Below, 14 silicon vacancies in crystals that contain silicon are compared by their density of states near the Fermi level and maximum shift of a host atom. Every entry is a calculated result, obtained with PBEsol in VASP.

```json
[
  {"crystal": "Si3GeSnC3", "crystal structure": "P3m1", "defect": "Si vacancy (next to 3 C), cell of 31 atoms", "DOS within 0.4 eV of the Fermi level (states/eV per atom)": 0.097, "max. shift of a host atom (Å)": 1.96},
  {"crystal": "Si2GeC", "crystal structure": "P6_3mc", "defect": "Si vacancy (3-fold site), cell of 31 atoms", "DOS within 0.4 eV of the Fermi level (states/eV per atom)": 0.194, "max. shift of a host atom (Å)": 1.91},
  {"crystal": "Si2Pb", "crystal structure": "P3m1", "defect": "Si vacancy (site 6 of 8), cell of 35 atoms", "DOS within 0.4 eV of the Fermi level (states/eV per atom)": 0.250, "max. shift of a host atom (Å)": 0.74},
  {"crystal": "Si5C", "crystal structure": "P-6m2", "defect": "Si vacancy (site 4 of 5), cell of 35 atoms", "DOS within 0.4 eV of the Fermi level (states/eV per atom)": 0.192, "max. shift of a host atom (Å)": 0.54},
  {"crystal": "Si5GeSnC5", "crystal structure": "P3m1", "defect": "Si vacancy (site 3 of 5), cell of 35 atoms", "DOS within 0.4 eV of the Fermi level (states/eV per atom)": 0.164, "max. shift of a host atom (Å)": 0.44},
  {"crystal": "Si7C", "crystal structure": "P-4m2", "defect": "Si vacancy (site 3 of 4), cell of 31 atoms", "DOS within 0.4 eV of the Fermi level (states/eV per atom)": 0.200, "max. shift of a host atom (Å)": 0.40},
  {"crystal": "PdPtSi", "crystal structure": "Amm2", "defect": "Si vacancy (next to 5 Pd and 4 Pt), cell of 35 atoms", "DOS within 0.4 eV of the Fermi level (states/eV per atom)": 0.318, "max. shift of a host atom (Å)": 0.38},
  {"crystal": "ZrPtSi2", "crystal structure": "Pmn2_1", "defect": "Si vacancy (next to 4 Pt, 3 Si and 3 Zr), cell of 31 atoms", "DOS within 0.4 eV of the Fermi level (states/eV per atom)": 0.360, "max. shift of a host atom (Å)": 0.21},
  {"crystal": "HfTi3Be4Si4", "crystal structure": "P2/m", "defect": "Si vacancy (site 2 of 2), cell of 23 atoms", "DOS within 0.4 eV of the Fermi level (states/eV per atom)": 0.438, "max. shift of a host atom (Å)": 0.21},
  {"crystal": "Co2NiRuSi8", "crystal structure": "I4/mmm", "defect": "Si vacancy, cell of 23 atoms", "DOS within 0.4 eV of the Fermi level (states/eV per atom)": 0.391, "max. shift of a host atom (Å)": 0.19},
  {"crystal": "Pd4SiGe", "crystal structure": "P-6", "defect": "Si vacancy (site 1 of 2), cell of 35 atoms", "DOS within 0.4 eV of the Fermi level (states/eV per atom)": 0.323, "max. shift of a host atom (Å)": 0.18},
  {"crystal": "TaSi4C5", "crystal structure": "P3m1", "defect": "Si vacancy (site 2 of 4), cell of 39 atoms", "DOS within 0.4 eV of the Fermi level (states/eV per atom)": 0.237, "max. shift of a host atom (Å)": 0.18},
  {"crystal": "TiSi2", "crystal structure": "Fddd", "defect": "Si vacancy, cell of 35 atoms", "DOS within 0.4 eV of the Fermi level (states/eV per atom)": 0.448, "max. shift of a host atom (Å)": 0.11},
  {"crystal": "NbWSi4", "crystal structure": "Cmmm", "defect": "Si vacancy (next to 3 Nb, 5 Si and 2 W), cell of 35 atoms", "DOS within 0.4 eV of the Fermi level (states/eV per atom)": 0.360, "max. shift of a host atom (Å)": 0.08}
]
```

The maximum shift of a host atom and the density of states near the Fermi level tend to move in opposite directions. The Si vacancy in ZrPtSi2 and the Si vacancy in TaSi4C5 run against this tendency. The Si vacancy in ZrPtSi2 has the larger maximum shift of a host atom (0.21 Å against 0.18 Å), yet its density of states near the Fermi level is higher (0.360 states/eV per atom against 0.237 states/eV per atom).

Averaged over the 4 crystals that contain germanium, the maximum shift of a host atom is 1.12 Å. The remaining crystals average 0.30 Å. The maximum shift of a host atom ranges from 0.08 Å for the Si vacancy in NbWSi4 to 1.96 Å for the Si vacancy in Si3GeSnC3.